## Survey of crystals of the Cu3Au type with respect to volume per atom, formation energy, minimum optical phonon frequency and maximum zone-centre phonon frequency without LO shift

Calculations with optB88-vdW in SIESTA 5.4.2 were carried out for 6 crystals of the Cu3Au type. The table gives the resulting volume per atom, formation energy, minimum optical phonon frequency and maximum zone-centre phonon frequency without LO shift.

| crystal | volume per atom (Å³) | formation energy (eV/atom) | min. optical phonon at Γ (cm⁻¹) | max. phonon at Γ, no LO shift (cm⁻¹) |
|---|---|---|---|---|
| Ag3Sn | 19.61 | 0.026 | 87.01 | 147 |
| InAg3 | 19.15 | -0.005 | 91.68 | 152 |
| Ag3Au | 17.93 | -0.049 | 95.42 | 166 |
| TiPt3 | 15.44 | -0.876 | 91.78 | 170 |
| Al3Ag | 17.36 | 0.025 | 60.34 | 252 |
| Al3Rh | 14.83 | -0.484 | 117.39 | 351 |

The highest formation energy in the table belongs to Ag3Sn (0.026 eV/atom), the lowest to TiPt3 (-0.876 eV/atom). In general, the formation energy is lower where the minimum optical phonon frequency is higher, with some exceptions. The tendency does not hold for Ag3Sn and Al3Ag: with 87.01 cm⁻¹ the minimum optical phonon frequency of Ag3Sn is higher than the 60.34 cm⁻¹ of Al3Ag, while the formation energy of Ag3Sn, 0.026 eV/atom, is higher than that of Al3Ag, 0.025 eV/atom. InAg3 and TiPt3 differ little in minimum optical phonon frequency, with 91.68 cm⁻¹ and 91.78 cm⁻¹ respectively, but considerably in formation energy, with -0.005 eV/atom and -0.876 eV/atom.